**Crystals of four elements: band gaps**

The 10 crystals of four elements in the table below are compared by their band gaps, which were computed with VASP 6.6.1 at the B3LYP level. Before these calculations, the structures of the crystals had been relaxed with a different method, PBEsol. While the other values come from the calculations, the mean atomic mass is fixed by the formula of each crystal.

```
crystal             mean atomic mass (u)  band gap (eV)
Ca2HfSnO6 (P4mm)                   47.34           5.35
Li2GeTeO6 (R3)                     31.01           5.18
AlGaBi2O6 (R3)                     61.07           4.64
Zr2HfTiO8 (P-1)                    44.73           4.38
Ba2HfTiO6 (P4mm)                   59.70           4.32
ZrTiPb2O6 (Pmm2)                   64.95           3.91
TiSnPb2O6 (P4/mmm)                 67.70           3.40
AlGaCu2O4 (P-3m1)                  35.97           3.35
TiGe2SnO6 (P4mm)                   40.78           2.66
LuSc2InN4 (P2/m)                   54.47           2.28
```

The band gap ranges from 2.28 eV for LuSc2InN4, which has the smallest band gap, up to 5.35 eV for Ca2HfSnO6, which has the largest band gap. For these crystals, the band gap and the mean atomic mass vary without any clear connection to each other.

Although the band gap of Zr2HfTiO8 (4.38 eV) is almost equal to that of Ba2HfTiO6 (4.32 eV), the two crystals differ clearly in mean atomic mass, with 44.73 u and 59.70 u. Among the 3 crystals that contain hafnium, the band gap averages 4.68 eV, whereas the other crystals average 3.63 eV.